Here we list 10 films with (001) faces that contain oxygen together with their mean nearest-neighbour distance and minimum direct gap. The values are results of PBE calculations that we run in the unnamed plane-wave code.

| crystal | crystal structure | film | mean nearest-neighbour distance (Å) | minimum direct gap (eV) |
|---|---|---|---|---|
| Mg4Zn3O7(001) | C2/m | 13.4 Å | 2.0660 | 2.26 |
| SnO2(001) | rutile | 9.7 Å | 2.0252 | 0.51 |
| HfTiO4(001) | P2/c | 10.3 Å | 1.9472 | 2.27 |
| TiO2(001) | I4_1/amd | 9.7 Å | 1.9441 | 1.82 |
| MoPbO4(001) | I4_1/a | 12.3 Å | 1.9075 | 2.87 |
| AgReO4(001) | I4_1/a | 5.8 Å | 1.8665 | 2.54 |
| HfGeO4(001) | I4_1/a | 5.3 Å | 1.8487 | 3.53 |
| SiO2(001) | rutile | 16.2 Å | 1.7375 | 2.45 |
| SiGeO4(001) | P2_1 | 21.4 Å | 1.6601 | 2.76 |
| CO2(001) | P4_12_12 | 9.9 Å | 1.3385 | 5.73 |

In most cases, a larger mean nearest-neighbour distance goes together with a smaller minimum direct gap. Compare MoPbO4(001) with SiO2(001): MoPbO4(001) has the larger mean nearest-neighbour distance, 1.9075 Å against 1.7375 Å, while its minimum direct gap of 2.87 eV is larger than the 2.45 eV of SiO2(001). HfGeO4(001) and SiGeO4(001) likewise go against it. With 1.8487 Å, HfGeO4(001) has a larger mean nearest-neighbour distance than SiGeO4(001) with 1.6601 Å, yet the minimum direct gap of HfGeO4(001) (3.53 eV) is larger than that of SiGeO4(001) (2.76 eV). The table places CO2(001) at one end of the minimum direct gap range, with 5.73 eV, and SnO2(001) at the other, with 0.51 eV.